Calculated density of states near the Fermi level and net spin moment per atom for crystals that contain iron

The table lists 9 crystals that contain iron with their density of states near the Fermi level and net spin moment per atom. I calculated all values with TPSS in VASP. All calculations start from structures relaxed with PBE.

```
crystal     structure  DOS within 0.2 eV of the Fermi level (states/eV per atom)  net moment per atom (μB)
Cr3Fe3Pb2       P-6m2                                                       0.52                     0.955
Mn2FeSiC       P4/mmm                                                       0.77                     0.461
FeCoNi2         F-43m                                                       1.09                     1.411
Cr3Fe3Sn2       P-6m2                                                       0.65                     0.908
Mn2CdFe4Sn       R-3m                                                       1.19                     1.833
La2FeBiO6       P-6m2                                                       0.28                     0.444
Cr3Fe3Ge2       P-6m2                                                       0.77                     0.747
La2ScFeO6      P4/mmm                                                       0.42                     0.223
Fe2Ni           P-3m1                                                       1.13                     1.972
```

I find the largest net spin moment per atom for Fe2Ni (1.972 μB) and the smallest for La2ScFeO6 (0.223 μB). Where the net spin moment per atom is larger, the density of states near the Fermi level is usually higher too. Compare Cr3Fe3Pb2 with Mn2FeSiC: Cr3Fe3Pb2 has the larger net spin moment per atom (0.955 μB versus 0.461 μB), but a density of states near the Fermi level (0.52 states/eV per atom) that is lower than that of Mn2FeSiC (0.77 states/eV per atom). I see a steady rise of the net spin moment per atom in the series Cr3Fe3Ge2 0.747 μB, Cr3Fe3Sn2 0.908 μB, Cr3Fe3Pb2 0.955 μB, where one element moves down its group.

A calculation like this cannot tell me whether all of these crystals can be made. Some of them are known only on paper.